The table holds calculated substitution energy, change in volume per atom and maximum gap near the Fermi level for 9 point defects in crystals that contain tin. The method was r2SCAN, and the program was VASP.

| crystal | crystal structure | defect | substitution energy (eV) | change in volume (%) | max. gap near the Fermi level (eV) |
|---|---|---|---|---|---|
| Ge3Sn3N8 | R-3m | Bi-doped, cell of 28 atoms | 3.505 | 2.5 | 0.40 |
| SnSeS | I4_1md | Bi-doped, cell of 24 atoms | 1.074 | 1.8 | 0.34 |
| SnS2 | I4_1/amd | Pb-doped, cell of 24 atoms | 1.286 | 1.5 | 0.73 |
| SiGeSn2O8 | Cmmm | Ga-doped, cell of 48 atoms | 0.984 | 0.6 | 2.35 |
| Si5SnC6 | R3 | N-doped, cell of 48 atoms | 0.894 | -0.2 | 2.78 |
| Rb2SnBr6 | Fm-3m | K-doped, cell of 36 atoms | 0.220 | -0.4 | 2.34 |
| Sn3N4 | P6_3/m | Ga-doped, cell of 28 atoms | 0.378 | -1.5 | 0.87 |
| Si3Sn | P-4m2 | Ga-doped, cell of 32 atoms | -0.100 | -1.5 | 0.32 |
| GeSn2Te2Se | P3m1 | S-doped, cell of 24 atoms | -0.274 | -1.5 | 0.32 |

As a rule, the substitution energy is higher in the crystals whose change in volume per atom is larger. The rule is not strict. The trend has exceptions. One is Bi-doped SnSeS. Its change in volume per atom is 1.8 %, above the 1.5 % of Pb-doped SnS2. But its substitution energy, 1.074 eV, is lower than the 1.286 eV of Pb-doped SnS2.

Each defect is neutral. Its energy assumes that atoms are exchanged with the pure elements.